Values of mean nearest-neighbour distance and density of states near the Fermi level across crystals that contain vanadium

The table below lists the mean nearest-neighbour distance and density of states near the Fermi level of 9 crystals that contain vanadium, all calculated with AM05 in VASP 6.6.1.

| crystal | structure | mean nearest-neighbour distance (Å) | DOS within 0.2 eV of the Fermi level (states/eV per atom) |
|---|---|---|---|
| TiTaVSi6 | P2 | 2.51 | 0.3 |
| TaVSiC | R3m | 2.20 | 0.9 |
| V6SiGe | Pm-3 | 2.36 | 1.4 |
| V2Si3Ge | Amm2 | 2.55 | 0.4 |
| V3Si | Pm-3n | 2.39 | 1.5 |
| VCuO2 | P6_3/mmc | 1.89 | 0.5 |
| VWN2 | Imm2 | 2.11 | 0.5 |
| Hf3VWC5 | R3m | 2.20 | 0.3 |
| ZrVN2 | P-6m2 | 2.13 | 0.5 |

We see no clear connection between the mean nearest-neighbour distance and the density of states near the Fermi level in these crystals. The largest mean nearest-neighbour distance belongs to V2Si3Ge, with 2.55 Å, and the smallest mean nearest-neighbour distance to VCuO2, with 1.89 Å.